Calculations with BLYP in SIESTA give the work function and density of states near the Fermi level of 15 films with (010) faces. The table collects the results. The structures used here come from an earlier relaxation with PBEsol.

| crystal | crystal structure | film | work function (eV) | DOS within 0.2 eV of the Fermi level (states/eV per atom) |
|---|---|---|---|---|
| ZrP2(010) | Pnma | 5.2 Å | 3.6 | 0.242 |
| TiVO4(010) | Cmmm | 13.0 Å | 5.0 | 0.358 |
| LaPt2SiGe(010) | – | 11 Å, La at the surface | 3.5 | 0.451 |
| PdPtGe2(010) | Pmc2_1 | 12.3 Å | 4.3 | 0.464 |
| Ni4SiGe(010) | Pmn2_1 | 10.0 Å | 4.1 | 0.613 |
| Ni2SiGe(010) | Pmc2_1 | 5.6 Å | 3.9 | 0.639 |
| TiPdSi2(010) | P2_1/m | 5.3 Å | 4.0 | 0.643 |
| Fe5Co(010) | Cmmm | 17.9 Å | 4.3 | 0.730 |
| ZrTiSi2(010) | P2_1/m | 3.7 Å | 3.4 | 0.739 |
| AgAu2Pt3(010) | Amm2 | 5.5 Å | 5.0 | 0.749 |
| HfTiSi4(010) | Amm2 | 5.4 Å | 3.9 | 0.761 |
| NiCu2Pt(010) | Cm | 7.9 Å | 4.1 | 0.910 |
| CoWP(010) | Pnma | 7.4 Å | 4.2 | 0.926 |
| FeNiPd(010) | Imm2 | 8.8 Å | 4.0 | 1.016 |
| Ta3Mo2(010) | Fmmm | 6.9 Å | 4.0 | 1.135 |

For these crystals, the density of states near the Fermi level and the work function appear to be unrelated. Compare Fe5Co(010) and ZrTiSi2(010). Their density of states near the Fermi level is nearly the same, 0.730 states/eV per atom and 0.739 states/eV per atom. Their work function, however, differs clearly: 4.3 eV and 3.4 eV.